The table below lists mean nearest-neighbour distance and bulk modulus for 17 crystals of space group P-43m, all calculated with LDA in CP2K.

```
crystal   mean nearest-neighbour distance (Å)  bulk modulus (GPa)
Al4AsP3                                 2.366                  85
Si5Sn3                                  2.444                  73
GaB3Sb4                                 2.325                  91
SnC7                                    1.687                 303
Ga4SbAs3                                2.471                  67
Hg3PbSe4                                2.676                  51
SiSn7                                   2.669                  50
Hg4TeSe3                                2.664                  54
CdHg3Te4                                2.799                  46
Sc3AlN4                                 1.980                 166
Al4As3P                                 2.396                  78
In4As3P                                 2.574                  62
Cd3HgSe4                                2.618                  56
B4AsN3                                  1.673                 278
InB3P4                                  2.077                 129
B4P3N                                   1.771                 200
Ga4As3P                                 2.388                  77
```

Between CdHg3Te4, at 46 GPa, and SnC7, at 303 GPa, lie all other bulk moduli of the table. The mean nearest-neighbour distance and the bulk modulus mostly move in opposite directions in this table. Compared with B4AsN3, SnC7 has a larger mean nearest-neighbour distance, 1.687 Å against 1.673 Å. Even so, its bulk modulus of 303 GPa is higher than that of B4AsN3, 278 GPa.